We calculated the band gap and net spin moment per atom of 8 crystals that contain gadolinium. The method was HSE06, and the runs were done in the unnamed plane-wave code. One point on the geometry. The structures come from an earlier relaxation with PBEsol. The mean atomic mass is given by the composition. The calculations do not produce it.

```
crystal       structure  mean atomic mass (u)  band gap (eV)  net moment per atom (μB)
Gd2BiN           P4/nmm                   134           0.00                       3.5
Gd4BiSbS4        P4/mmm                   109           0.00                       2.8
Gd2O3              R-3c                    72           5.37                       2.8
La3Gd3Ga2O10       Fmm2                    66           1.41                       1.2
GdGaO3             C2/m                    55           4.29                       1.4
Gd2Ti2O7          Fd-3m                    47           4.45                       1.3
GdY3Ga4O12           Pm                    45           5.77                       0.3
GdY3Sc4O12           Pm                    40           6.32                       0.3
```

3 of the crystals contain gallium. Their average net spin moment per atom comes to 1.0 μB. The other crystals average 2.1 μB. Now compare the net spin moment per atom with the mean atomic mass. Crystals whose net spin moment per atom is larger mostly have a higher mean atomic mass too. This is a tendency, not a strict rule. GdGaO3 and La3Gd3Ga2O10 break the pattern. The net spin moment per atom of GdGaO3 is larger: 1.4 μB against 1.2 μB. But its mean atomic mass is lower: 55 u against 66 u.